Calculated formation energy, density and mean nearest-neighbour distance of crystals that contain germanium

For 21 crystals that contain germanium, the formation energy, density and mean nearest-neighbour distance were calculated with SevenNet-0, using SevenNet 0.13.0. The results are given in the following table.

```
crystal,formation energy (eV/atom),density (g/cm³),mean nearest-neighbour distance (Å)
Si2GeO6 (C222),-2.422,2.785,1.64
Si4GeC3 (P-43m),0.088,3.614,1.99
HfTiGe2O8 (Pm),-2.416,4.004,1.83
Ge3Se5O (P1),-0.411,4.341,2.21
ZrTiGe2O6 (Pmm2),-2.229,4.644,1.96
BaGeO3 (P2_12_12_1),-2.341,4.804,1.95
CaLuAl4Ge4 (P2/m),-0.392,4.819,2.63
Zn5GeO6 (P3m1),-1.346,5.279,2.00
GaInGeO4 (R3m),-1.467,5.579,2.03
CoNiSi3Ge (R3m),-0.379,5.606,2.33
GeSn2Te2Se (P3m1),-0.281,5.900,2.93
Hf2TiGeO8 (Cm),-2.904,6.287,1.91
GeSnO4 (I4_1md),-1.632,6.312,1.93
GeSnO4 (P-42_1m),-1.642,6.349,1.95
GeSn3 (I-42d),0.077,6.727,2.92
Ni3PdSi2Ge2 (Pm),-0.411,7.352,2.36
Pd6Si2Ge (P-6),-0.642,9.490,2.50
Ni2Pt2Si3Ge (Pm),-0.546,9.765,2.41
NiPd2PtGe4 (Pm),-0.424,9.908,2.47
NiPt7Si6Ge2 (Pm),-0.605,11.722,2.43
PtIrGe2 (Pmn2_1),-0.433,13.537,2.51
```

- On the whole, the formation energy increased with the mean nearest-neighbour distance, so that crystals with a larger mean nearest-neighbour distance mostly had a higher formation energy.
- A comparison of Pd6Si2Ge and Si4GeC3 gave a contrary result: Pd6Si2Ge had a larger mean nearest-neighbour distance (2.50 Å, against 1.99 Å for Si4GeC3), but its formation energy was lower (−0.642 eV/atom, against 0.088 eV/atom).
- Although the mean nearest-neighbour distance of Si4GeC3, 1.99 Å, was close to that of ZrTiGe2O6, 1.96 Å, their formation energy differed markedly, at 0.088 eV/atom and −2.229 eV/atom.
- The mean nearest-neighbour distance ranged from 1.64 Å for Si2GeO6 to 2.93 Å for GeSn2Te2Se.